Crystals of space group I4/mmm: bulk modulus, density, elastic constant C44 and formation energy

Each row holds one of 11 crystals of space group I4/mmm. The columns give the bulk modulus, density, elastic constant C44 and formation energy, calculated with SevenNet-l3i5 in SevenNet 0.13.0.

| crystal | bulk modulus (GPa) | density (g/cm³) | C44 (GPa) | formation energy (eV/atom) |
|---|---|---|---|---|
| AgRe4 | 277.92 | 18.0 | 57.1 | 0.245 |
| Co4Cu3Ag | 179.23 | 9.0 | 97.0 | 0.241 |
| Zn2CuO3 | 175.49 | 6.8 | 69.1 | −0.993 |
| Y2AuO4 | 136.77 | 7.4 | 4.4 | −2.358 |
| CeAl2Ir2 | 124.13 | 10.4 | 34.2 | −0.812 |
| CeGa2Ir2 | 124.12 | 11.9 | 25.8 | −0.659 |
| Cs2CdF4 | 30.78 | 4.8 | 10.1 | −2.572 |
| Cs2AuF4 | 27.15 | 5.7 | 6.1 | −2.012 |
| BaSrAs | 22.90 | 4.6 | 8.1 | −0.826 |
| Cs2CdCl4 | 16.15 | 3.5 | 1.1 | −1.681 |
| Cs2RbCl3 | 9.06 | 3.0 | 1.3 | −1.988 |

Among these crystals, the bulk modulus is highest for AgRe4 (277.92 GPa). It is lowest for Cs2RbCl3 (9.06 GPa). The density and the bulk modulus tend to rise together. Where the density is higher, the bulk modulus is mostly higher too. CeGa2Ir2 and Zn2CuO3 go against this tendency. CeGa2Ir2 has the higher density of the two (11.9 g/cm³ against 6.8 g/cm³). Yet its bulk modulus is lower (124.12 GPa against 175.49 GPa).